# Crystals of space group R3m that contain arsenic and their heat capacity at 300 K and elastic constant C12

This table covers 7 crystals of space group R3m that contain arsenic. For each crystal it gives the heat capacity at 300 K and elastic constant C12. The values come from calculations with PBEsol in Quantum ESPRESSO.

| crystal | isobaric heat capacity at 300 K (J/(K·mol of atoms)) | C12 (GPa) |
|---|---|---|
| AlInAs2 | 23.1 | 41.6 |
| GaAlAs2 | 22.7 | 43.5 |
| Al2SbAs | 22.6 | 37.8 |
| GaBAs2 | 21.2 | 45.4 |
| AlBAs2 | 20.5 | 42.6 |
| B2SbAs | 18.1 | 50.4 |
| AlBAsN | 16.9 | 71.9 |

The heat capacity at 300 K and the elastic constant C12 tend to move in opposite directions. There may be exceptions. Not every pair follows the trend. For AlInAs2, the heat capacity at 300 K is 23.1 J/(K·mol of atoms) and the elastic constant C12 is 41.6 GPa. For Al2SbAs, they are 22.6 J/(K·mol of atoms) and 37.8 GPa. So AlInAs2 has the higher heat capacity at 300 K but the higher elastic constant C12. The heat capacity at 300 K ranges from 16.9 J/(K·mol of atoms) for AlBAsN to 23.1 J/(K·mol of atoms) for AlInAs2. Take the 4 crystals that contain boron. Their heat capacities at 300 K average 19.2 J/(K·mol of atoms). The remaining crystals average 22.8 J/(K·mol of atoms).